Crystals that contain sulfur and their mean nearest-neighbour distance, formation energy and density

For 10 crystals that contain sulfur, the table gives mean nearest-neighbour distance, formation energy and density. The values come from MACE-MPA-0+D3(BJ) calculations run in MACE. Mean atomic masses come straight from the formulas, not from the calculations.

```
crystal      structure  mean nearest-neighbour distance (Å)  formation energy (eV/atom)  mean atomic mass (u)  density (g/cm³)
ZrHfTiSiS8         I-4                               2.2952                     -1.2256                    50             4.45
Hf2Sn2Se3S5         Cm                               2.5884                     -1.0405                    83             5.93
Mg3Zn2Cd3S8       C2/m                               2.5789                     -0.9677                    50             4.63
MgCd2HgS4           Cm                               2.4919                     -0.7646                    72             4.85
CdBiS2Br          C2/m                               2.6613                     -0.7581                    93             6.25
Al4Se3S           P3m1                               2.4107                     -0.7118                    47             3.30
ZnCd3Se2S2        Cmm2                               2.4575                     -0.6561                    78             5.11
Sn4SeS7           P3m1                               2.5848                     -0.5331                    65             4.77
In8Se7S             Cm                               2.6362                     -0.5141                    94             5.24
Sn4Se3S5          P3m1                               2.6110                     -0.4904                    73             5.13
```

On the whole, mean atomic mass follows density: where the density is higher, the mean atomic mass tends to be higher. The trend does not hold for Hf2Sn2Se3S5 and In8Se7S. Although the density of Hf2Sn2Se3S5 is higher (5.93 g/cm³ versus 5.24 g/cm³), its mean atomic mass is lower (83 u versus 94 u). In8Se7S is the less dense of the two even with heavier atoms. The reason is the room they take, 29.799 Å³ per atom compared with 23.133 Å³ for Hf2Sn2Se3S5, because density is mass per atom over volume per atom. The highest density in the table belongs to CdBiS2Br, at 6.25 g/cm³, and the lowest to Al4Se3S, at 3.30 g/cm³.